Calculations with r2SCAN in VASP provided the mean nearest-neighbour distance and formation energy of 18 crystals that contain fluorine, which are presented in the following table.

```
crystal,mean nearest-neighbour distance (Å),formation energy (eV/atom)
K2CoF6 (Fm-3m),2.076,-2.4792
K2SnF6 (Fm-3m),2.197,-2.9394
PbF2 (Pnma),2.440,-2.5847
Na2CoF6 (Fm-3m),2.028,-2.3249
GaSnF5 (Immm),1.952,-2.6253
LaBiTe2F2 (P3m1),2.728,-2.0130
CuF (I4/mmm),2.152,-1.0376
CaF2 (P4/mmm),2.380,-4.0122
KIn2MoF6 (Fm-3m),2.322,-2.3335
Zr4HF3 (I-42m),2.044,-1.7754
MgHgF3 (cubic perovskite),2.160,-2.6529
ZrNF (half-Heusler),2.243,-2.6554
Na2PdF6 (Fm-3m),2.093,-2.1727
Rb2SnPbF6 (P4/mmm),2.544,-2.6094
BaHgAsF (P4/nmm),2.742,-1.9222
InH3NF3 (Aem2),1.529,-1.6545
Al2Cl5F (I4/mmm),2.144,-1.7832
BaGaGeF (P4/nmm),2.633,-1.8562
```

Among the crystals in the table, CuF has the highest formation energy, at −1.0376 eV/atom, and CaF2 has the lowest formation energy, at −4.0122 eV/atom. Within this set, the mean nearest-neighbour distance offers no reliable guide to the formation energy. A comparison of CuF and MgHgF3 shows that a nearly equal mean nearest-neighbour distance (2.152 Å, 2.160 Å) can go with a clearly different formation energy (−1.0376 eV/atom, −2.6529 eV/atom).